This page collects 15 crystals of space group R3m that contain fluorine together with their minimum optical phonon frequency and maximum zone-centre phonon frequency without LO shift, which we calculated with PET-MAD-S 1.6 using UPET.

```
crystal         min. optical phonon at Γ (cm⁻¹)  max. phonon at Γ, no LO shift (cm⁻¹)
Y2ClF                                     72.21                                   267
Ca2ClF3                                  102.28                                   380
Cs2GaTlI3F3                              -41.70                                   353
Cs3RbLi2In2F12                           -63.93                                   507
Cs2GaTlBr3F3                             -66.10                                   272
LuCuPF                                   115.58                                   344
NaAsNF                                   110.02                                   585
LiCuBrF                                   63.78                                   347
Hg2NF                                     20.21                                   440
NaAgBrF                                   58.87                                   202
Hg2AsF                                    17.54                                   213
Sr2ClF3                                   67.40                                   336
Ba2HF3                                    67.97                                   815
Mg2AsF                                  -155.45                                   416
LuAuPF                                    77.80                                   349
```

The highest maximum zone-centre phonon frequency without LO shift in the table belongs to Ba2HF3 (815 cm⁻¹), and the lowest to NaAgBrF (202 cm⁻¹). Knowing the minimum optical phonon frequency of a crystal here does not tell you much about its maximum zone-centre phonon frequency without LO shift, since the two are not related in any obvious way. Splitting the table helps here: the 3 crystals that contain bromine reach a mean maximum zone-centre phonon frequency without LO shift of 274 cm⁻¹, and the remaining ones 417 cm⁻¹. Sr2ClF3 and Ba2HF3 match closely in minimum optical phonon frequency (67.40 cm⁻¹ versus 67.97 cm⁻¹) but are well apart in maximum zone-centre phonon frequency without LO shift, where Sr2ClF3 has 336 cm⁻¹ and Ba2HF3 has 815 cm⁻¹. Any row of the table that contains a negative frequency marks an imaginary mode, and a structure with such a mode is not stable in the arrangement shown.